For 16 crystals that contain hafnium, we calculated the formation energy and mean nearest-neighbour distance with MACE-MPA-0, using MACE 0.3.16. The results are given below.

```
crystal      structure  formation energy (eV/atom)  mean nearest-neighbour distance (Å)
HfTi3N4           C2/m                       −1.78                               2.1248
Ca3Zr2HfO9       P-3m1                       −3.29                               2.1821
Hf2SiGeO8         P3m1                       −2.77                               1.7748
HfRuSn2O6         I4/m                       −1.85                               2.1322
ZrHfTi2N4         Cccm                       −1.75                               2.1812
HfTiAlCuO6          R3                       −2.79                               1.9390
HfTiO4          P2_1/c                       −3.42                               1.9854
HfNb3O8           Imm2                       −2.85                               2.0345
ZrHfPb2O6         Pmm2                       −2.65                               2.1542
HfTiN2            P3m1                       −1.79                               2.1856
Hf4Ni4SiGe3      P-43m                       −0.73                               2.5163
HfRu2Pb3O9        Cmmm                       −1.60                               2.1580
Hf6FeSb2         P-62m                       −0.45                               2.8010
Zr2HfNbO8        P-4m2                       −3.29                               2.0654
Ca2HfRuO6         C2/m                       −2.73                               2.0877
HfVSe4              Pc                       −0.80                               2.5855
```

The highest formation energy in the set belongs to Hf6FeSb2, at −0.45 eV/atom, while HfTiO4 has the lowest formation energy, at −3.42 eV/atom. Crystals with a higher formation energy tend to have a larger mean nearest-neighbour distance as well. HfTi3N4 departs from this trend. Its formation energy is higher than that of Ca3Zr2HfO9 (−1.78 eV/atom against −3.29 eV/atom), yet its mean nearest-neighbour distance is smaller (2.1248 Å against 2.1821 Å). Averaged over the 10 crystals that contain oxygen, the formation energy is −2.72 eV/atom, against −1.22 eV/atom for the other crystals.